## Computed values for crystals that contain yttrium: minimum direct gaps

Calculations with LDA, performed in CP2K, provide the minimum direct gaps of 17 crystals that contain yttrium, which are shown in the table. Before these calculations, the structures had been relaxed with PBE. The mean atomic mass is derived from the composition given by the formula, not from any calculation.

```
crystal             structure  mean atomic mass (u)  minimum direct gap (eV)
YSc2AlN4                I-4m2                    33                      0.3
YIn3N4                   C2/m                    61                      0.7
YSc4AlN6                   C2                    32                      0.9
YSc2AlN4                 C2/m                    33                      1.1
YScAlN3                  C2/m                    34                      1.2
YSc2Al2N5                 R3m                    30                      1.2
CsYTi2O6               P4/mmm                    41                      1.6
Y3In2N5                  R-3m                    57                      1.6
YSc2AlIn2N6                Cm                    43                      1.8
Y2SeO2                  P-3m1                    58                      2.3
YAlO3        cubic perovskite                    33                      3.3
LaYGa2O6                  R32                    46                      3.3
LaYAl2O6                I-42m                    38                      3.5
LaY5O9                     Cm                    48                      3.8
Y2O3                     Ia-3                    45                      4.0
YScSi2O7                   C2                    27                      4.7
YAlO3                    R-3c                    33                      5.0
```

The minimum direct gap ranges from 0.3 eV for YSc2AlN4 (I-4m2) to 5.0 eV for YAlO3 (R-3c). Sorting the crystals by minimum direct gap reveals no consistent pattern in their mean atomic mass. The 9 crystals that contain oxygen have a mean minimum direct gap of 3.5 eV, compared with 1.1 eV for the others.